**Comparing Young's modulus, mean nearest-neighbour distance, bulk modulus and formation energy in crystals that contain arsenic**

Using UPET with PET-OMat-S, the Young's modulus, mean nearest-neighbour distance, bulk modulus and formation energy were calculated for 7 crystals that contain arsenic. The table below shows what came out.

| crystal | Young's modulus (GPa) | mean nearest-neighbour distance (Å) | bulk modulus (GPa) | formation energy (eV/atom) |
|---|---|---|---|---|
| B3SbAsP (Cm) | 248.38 | 2.0363 | 122.61 | 0.044 |
| Al4In4Bi4AsP3 (Imm2) | 50.59 | 2.5807 | 45.04 | -0.086 |
| LiMgAs (P4/nmm) | 93.98 | 2.6306 | 52.09 | -0.676 |
| Cd2BiAsS6 (P-31m) | 37.37 | 2.5261 | 41.27 | -0.189 |
| MgVAsP (P-3m1) | 100.23 | 2.5263 | 88.28 | -0.420 |
| In6AsN5 (P31m) | 117.74 | 2.2246 | 101.15 | 0.062 |
| ZnSiSbAs (Pc) | 82.66 | 2.4724 | 55.73 | -0.054 |

As a rule, crystals with a higher formation energy have a smaller mean nearest-neighbour distance, though the rule does not hold in every case. We can see an exception when we compare Al4In4Bi4AsP3 with Cd2BiAsS6. Al4In4Bi4AsP3 has the higher formation energy (-0.086 eV/atom against -0.189 eV/atom), and yet its mean nearest-neighbour distance of 2.5807 Å is larger than the 2.5261 Å of Cd2BiAsS6. The formation energy spans a range from -0.676 eV/atom for LiMgAs up to 0.062 eV/atom for In6AsN5. These are the lowest and highest values in the table.